### Calculated mean nearest-neighbour distance, formation energy and density for crystals of space group R3m

PBEsol calculations in VASP 6.6.1 supplied the mean nearest-neighbour distance, formation energy and density of the 10 crystals of space group R3m in the following table. The mean atomic mass is not a calculated result. It follows directly from the chemical formula.

```
crystal,mean nearest-neighbour distance (Å),mean atomic mass (u),formation energy (eV/atom),density (g/cm³)
HgGeSb2,2.687,129,0.160,6.781
TaGe2Sb,2.635,112,0.177,9.221
Cd5Te3Se2,2.706,110,-0.435,5.766
Cs4SnTeS3,2.966,97,-0.948,4.026
NiCu2Ag3Sb2,2.668,94,0.104,9.568
Zn3Cd2Te2Se3,2.540,91,-0.486,5.641
Nb3VWC5,2.168,57,-0.438,9.148
TiVSi,2.416,42,-0.114,4.610
ZrHfAl4C5,2.080,40,-0.427,5.602
Al5B2P7,2.195,27,-0.308,2.473
```

Sorting the table by mean nearest-neighbour distance shows the mean atomic mass increasing for the most part. A departure from this is found for Cs4SnTeS3 and HgGeSb2. Although the mean nearest-neighbour distance of Cs4SnTeS3 is larger (2.966 Å versus 2.687 Å), its mean atomic mass is lower (97 u versus 129 u). The largest mean nearest-neighbour distance belongs to Cs4SnTeS3 (2.966 Å) and the smallest to ZrHfAl4C5 (2.080 Å). Calculations of this kind do not show whether all of these crystals can be made, and some of them exist only on paper.